## Magnesium-doped crystals: substitution energy and distance to the site's neighbours

The table below lists the substitution energy and distance to the site's neighbours of 12 magnesium-doped crystals. I calculate all values with r2SCAN in the unnamed code.

```
crystal     crystal structure                                                                defect  substitution energy (eV)  mean distance to neighbours (Å)
GaAl3N4                    Pm                                            Mg-doped, cell of 32 atoms                      3.55                           2.0423
TiNbB2                   Amm2                                            Mg-doped, cell of 28 atoms                      2.70                           2.4712
Mn2Al                  I4/mmm                                            Mg-doped, cell of 27 atoms                      1.89                           2.5082
Ga3InP4                  Amm2                                            Mg-doped, cell of 32 atoms                      0.33                           2.4616
Al2In3As5                 R3m                                            Mg-doped, cell of 40 atoms                      0.03                           2.5611
InGaZnO4                  R3m                                            Mg-doped, cell of 28 atoms                     −0.03                           2.1452
GaIn2Sb3                 P3m1                                            Mg-doped, cell of 24 atoms                     −0.05                           2.7965
ScAl2In3N6               P31m                                            Mg-doped, cell of 36 atoms                     −0.07                           2.0666
Ag                   P6_3/mmc                                            Mg-doped, cell of 48 atoms                     −0.44                           2.9032
ScInN2                   R-3m  Mg-doped, +1.6% biaxial strain in the (0001) plane, cell of 28 atoms                     −0.82                           2.3244
Sc2InN3                 P-3m1                                            Mg-doped, cell of 48 atoms                     −1.14                           2.2970
CdHg2Te3                   C2                                            Mg-doped, cell of 24 atoms                     −1.39                           2.7900
```

In this table, the distance to the site's neighbours does not follow the substitution energy in any clear way. The mean substitution energy is −0.25 eV among the crystals that contain indium (there are 7) and 1.26 eV among the others.

I treat the defects as neutral and take their energies for atoms exchanged with the pure elements.